Mean nearest-neighbour distance, transverse speed of sound and minimum optical phonon frequency of crystals of space group P2/m: calculated values

Using SevenNet 0.13.0 at the SevenNet-0 level, the mean nearest-neighbour distance, transverse speed of sound and minimum optical phonon frequency were worked out for 10 crystals of space group P2/m, as the table shows.

```
crystal      mean nearest-neighbour distance (Å)  transverse speed of sound (km/s)  min. optical phonon at Γ (cm⁻¹)
LaScO3                                      2.19                               2.6                             -127
Li2CoGeO4                                   2.00                               3.0                              -61
Cu2AgPt                                     2.68                               1.9                               16
Ni2PdPt                                     2.63                               2.2                               46
Fe4Ni5Pt                                    2.47                               2.2                               60
Mn3Al6NiCu2                                 2.55                               2.8                               64
TaW3                                        2.75                               1.6                               72
CoNi2Pt                                     2.56                               2.3                               76
Al3Co2CuRu2                                 2.52                               2.8                               90
Co3Ni4Cu                                    2.47                               2.7                              117
```

The highest transverse speed of sound belonged to Li2CoGeO4 (3.0 km/s), the lowest to TaW3 (1.6 km/s). Broadly, the crystals with the higher transverse speeds of sound were those with the smaller mean nearest-neighbour distances. A counterexample came from Mn3Al6NiCu2 and LaScO3: with 2.8 km/s the transverse speed of sound of Mn3Al6NiCu2 was higher than the 2.6 km/s of LaScO3, but its mean nearest-neighbour distance of 2.55 Å was larger than 2.19 Å. The mean transverse speed of sound was 2.7 km/s for the 4 crystals that contain cobalt and 2.2 km/s for the remainder. The phonon table followed the usual practice of writing imaginary frequencies as negative numbers. Wherever one appeared, it indicated that the structure was not stable in this form.